**Data for crystals with the rock-salt structure: minimum direct gaps**

This table holds calculated minimum direct gaps for 6 crystals with the rock-salt structure. I ran the calculations in VASP at the HSE06+D3(BJ) level. Before the calculations, the crystal structures had been relaxed with PBEsol. I did not calculate the mean atomic mass. It follows directly from the formula of each crystal.

```
crystal,mean atomic mass (u),minimum direct gap (eV)
BaSe,108,2.97
CdS,72,3.01
SrTe,108,3.24
RbCl,60,6.38
NaCl,29,6.56
LiCl,21,8.00
```

Of the crystals listed, LiCl has the largest minimum direct gap (8.00 eV) and BaSe the smallest minimum direct gap (2.97 eV). The minimum direct gap and the mean atomic mass tend to move in opposite directions, with some exceptions. The tendency does not hold for SrTe and CdS. The minimum direct gap of SrTe is larger (3.24 eV against 3.01 eV), but its mean atomic mass (108 u) is higher than that of CdS (72 u). A similar minimum direct gap does not mean a similar mean atomic mass here: BaSe (2.97 eV) and CdS (3.01 eV) have a mean atomic mass of 108 u and 72 u.